The table lists the density and maximum atomic spin moment of 11 crystals that contain manganese, calculated with PBEsol in Quantum ESPRESSO.

```
crystal        structure  density (g/cm³)  max. spin moment of an atom (μB)
MnAgO2          P6_3/mmc            7.165                               2.1
MnFeGe          P6_3/mmc            8.691                               2.3
MnCoNi2            F-43m            8.766                               2.9
Mn5CdSe           P4/mmm            7.771                               3.1
MnFeNi9Pt           Amm2           10.437                               3.1
NaMnAs            P4/nmm            4.421                               3.3
Nb2MnO6         P4_2/mnm            5.413                               3.8
MnPdSb      half-Heusler            8.195                               3.8
NaVMnF6           P4_2nm            3.525                               4.1
MnHgTe2            P-4m2            6.567                               4.2
K2Na4MnCl8        I4/mmm            2.147                               4.3
```

No crystal in the table exceeds the density of MnFeNi9Pt (10.437 g/cm³), and none falls below that of K2Na4MnCl8 (2.147 g/cm³). Where the maximum atomic spin moment is larger, the density is mostly lower. An exception is MnFeNi9Pt: its maximum atomic spin moment is larger than that of MnAgO2 (3.1 μB against 2.1 μB), yet its density is higher (10.437 g/cm³ against 7.165 g/cm³). For the 3 crystals that contain sodium, the density averages 3.364 g/cm³. The remaining crystals average 7.876 g/cm³.